**Surface energy, mean nearest-neighbour distance and band gap of films with (11-20) faces**

The following table contains calculated values: the surface energy, mean nearest-neighbour distance and band gap of 10 films with (11-20) faces, obtained with r2SCAN in VASP.

| crystal | crystal structure | film | surface energy (J/m²) | mean nearest-neighbour distance (Å) | band gap (eV) |
|---|---|---|---|---|---|
| LaCuO2(11-20) | R-3m | 7.7 Å | 0.811 | 1.921 | 2.351 |
| KLuS2(11-20) | R-3m | 8.0 Å | 0.729 | 2.721 | 3.025 |
| Al2SbP(11-20) | R3m | 8.3 Å | 0.648 | 2.419 | 1.223 |
| Ga2AsN(11-20) | P3m1 | 3.6 Å | 0.120 | 1.981 | 2.415 |
| B3AsP2(11-20) | P3m1 | 9.8 Å | 1.839 | 1.946 | 0.690 |
| B2PN(11-20) | R3m | 8.6 Å | 0.461 | 1.633 | 0.586 |
| HfSiC2(11-20) | R3m | 9.8 Å | 1.535 | 1.927 | 1.022 |
| WN(11-20) | WC type | 7.1 Å | 1.941 | 2.135 | 0.000 |
| LaNi2Si(11-20) | R-3m | 6.0 Å | 1.548 | 2.432 | 0.000 |
| B5Sb2AsP2(11-20) | R3m | 6.9 Å | 1.236 | 2.009 | 0.561 |

For this set, the mean nearest-neighbour distance and the surface energy appear to be unrelated. The mean nearest-neighbour distance of Al2SbP(11-20), 2.419 Å, lies close to that of LaNi2Si(11-20), 2.432 Å. The surface energy, however, is 0.648 J/m² for Al2SbP(11-20) and 1.548 J/m² for LaNi2Si(11-20). KLuS2(11-20) shows the largest mean nearest-neighbour distance in the table (2.721 Å), while the smallest belongs to B2PN(11-20) (1.633 Å).